## Minimum direct gaps of crystals that contain boron

Calculations with BLYP in SIESTA provide the minimum direct gaps of the 12 crystals that contain boron shown in the table below. These calculations start from structures that had already been relaxed with PBE. It should be kept in mind that the mean atomic mass is determined by the formula, not by the calculations.

| crystal | structure | mean atomic mass (u) | minimum direct gap (eV) |
|---|---|---|---|
| AlBO3 | R-3c | 17.16 | 6.14 |
| Al3BN4 | Pm | 18.47 | 4.51 |
| GaBO3 | R-3c | 25.71 | 3.69 |
| BP | zinc blende | 20.89 | 3.59 |
| Sc3B5N8 | C2 | 18.81 | 2.75 |
| ScGa2BN4 | Pm | 31.41 | 2.66 |
| ScAl2BN4 | Pm | 20.72 | 2.56 |
| B4P3N | R3m | 18.77 | 1.19 |
| ScIn2BN4 | Pm | 42.68 | 1.10 |
| Sc4InB2N7 | Cm | 29.59 | 0.95 |
| FeBO3 | R-3c | 22.93 | 0.78 |
| GaIn3BN5 | R3m | 49.50 | 0.28 |

As a rule, though with some exceptions, the crystals with a higher mean atomic mass are those with a smaller minimum direct gap. GaBO3 departs from this tendency. Its mean atomic mass is higher than that of B4P3N (25.71 u against 18.77 u), yet its minimum direct gap is larger (3.69 eV against 1.19 eV).